Computed distance to the site's neighbours and change in volume per atom for a set of point defects in crystals that contain phosphorus

The following values of distance to the site's neighbours and change in volume per atom for 15 point defects in crystals that contain phosphorus are calculated, not measured. The calculations used GFN1-xTB as implemented in tblite 0.8.0.

```
crystal,crystal structure,defect,mean distance to neighbours (Å),change in volume (%)
In5As2P3,Cm,16.7% Sn,2.7818,3.0
InP,wurtzite,12.5% Sb,2.7715,2.6
Al2Ga2As3P,P3m1,8.33% Te,2.6614,3.0
Al2GaInP4,P-4m2,12.5% Bi,2.6437,6.6
GaIn4SbP4,R3m,"Se-doped, cell of 30 atoms",2.6412,1.1
Al4SbAsP2,R3m,"Te-doped, cell of 32 atoms",2.6208,0.8
In5AsP4,R3m,"S-doped, cell of 30 atoms",2.6097,0.6
Al2Ga4As3P3,Pm,"Sn-doped, cell of 24 atoms",2.5872,2.8
Ga3InP4,R3m,"Se-doped, cell of 32 atoms",2.5703,1.8
GaAlP2,Pmc2_1,"Zn-doped, cell of 32 atoms",2.5396,0.8
Al4Ga2As3P3,P3m1,"Zn-doped, cell of 48 atoms",2.5068,0.2
GaInAsP,P3m1,"Zn-doped, cell of 32 atoms",2.4902,-0.9
Al4SbAs2P,P-42m,"Se-doped, cell of 64 atoms",2.4837,1.0
Al5AsP4,R3m,"S-doped, cell of 40 atoms",2.4201,1.3
AlP,zinc blende,"B-doped, cell of 54 atoms",2.1835,-1.7
```

The distance to the site's neighbours and the change in volume per atom tend to go up and down together across the table. Compare S-doped Al5AsP4 and S-doped In5AsP4: the change in volume per atom is larger for S-doped Al5AsP4 (1.3 % as opposed to 0.6 %), yet the distance to the site's neighbours of S-doped Al5AsP4 is smaller, at 2.4201 Å against 2.6097 Å. Likewise, Sn-doped Al2Ga4As3P3 has a larger change in volume per atom than Se-doped GaIn4SbP4 (2.8 % and 1.1 % respectively), although its distance to the site's neighbours, 2.5872 Å, is smaller than the 2.6412 Å found for Se-doped GaIn4SbP4.